### Calculated minimum direct gaps of crystals that contain rubidium

Calculated minimum direct gaps are tabulated for 16 crystals that contain rubidium. Calculations were done with PBE in ABINIT. The mean atomic mass column is fixed by composition and is not a result of the calculations.

```json
[
  {"crystal": "CsRbPtCl6", "structure": "F-43m", "mean atomic mass (u)": 69.6, "minimum direct gap (eV)": 1.95},
  {"crystal": "Rb2SiF6", "structure": "Fm-3m", "mean atomic mass (u)": 34.8, "minimum direct gap (eV)": 6.99},
  {"crystal": "Cs2RbInF6", "structure": "Fm-3m", "mean atomic mass (u)": 58.0, "minimum direct gap (eV)": 5.42},
  {"crystal": "RbAgS", "structure": "I4/mmm", "mean atomic mass (u)": 75.1, "minimum direct gap (eV)": 1.94},
  {"crystal": "RbClO4", "structure": "F-43m", "mean atomic mass (u)": 30.8, "minimum direct gap (eV)": 5.19},
  {"crystal": "Cs4RbF5", "structure": "C2/m", "mean atomic mass (u)": 71.2, "minimum direct gap (eV)": 5.49},
  {"crystal": "RbLiSO", "structure": "P3m1", "mean atomic mass (u)": 35.1, "minimum direct gap (eV)": 0.88},
  {"crystal": "RbPbCl3", "structure": "cubic perovskite", "mean atomic mass (u)": 79.8, "minimum direct gap (eV)": 2.20},
  {"crystal": "Rb2TiCl6", "structure": "Fm-3m", "mean atomic mass (u)": 47.9, "minimum direct gap (eV)": 2.19},
  {"crystal": "RbF", "structure": "P6_3/mmc", "mean atomic mass (u)": 52.2, "minimum direct gap (eV)": 4.87},
  {"crystal": "Rb2SnBr6", "structure": "Fm-3m", "mean atomic mass (u)": 85.5, "minimum direct gap (eV)": 1.25},
  {"crystal": "RbLi6BiO6", "structure": "R-3m", "mean atomic mass (u)": 30.9, "minimum direct gap (eV)": 1.42},
  {"crystal": "RbZnF3", "structure": "cubic perovskite", "mean atomic mass (u)": 41.6, "minimum direct gap (eV)": 4.90},
  {"crystal": "RbHO", "structure": "P2_1/m", "mean atomic mass (u)": 34.2, "minimum direct gap (eV)": 3.02},
  {"crystal": "CsRbICl", "structure": "P4mm", "mean atomic mass (u)": 95.2, "minimum direct gap (eV)": 4.06},
  {"crystal": "Rb3K3Ag2O2", "structure": "P4mm", "mean atomic mass (u)": 62.1, "minimum direct gap (eV)": 0.16}
]
```

Knowing the minimum direct gap of a crystal here says little about its mean atomic mass. RbPbCl3 and Rb2TiCl6 have nearly the same minimum direct gap (2.20 eV and 2.19 eV), but their mean atomic mass differs clearly: 79.8 u against 47.9 u.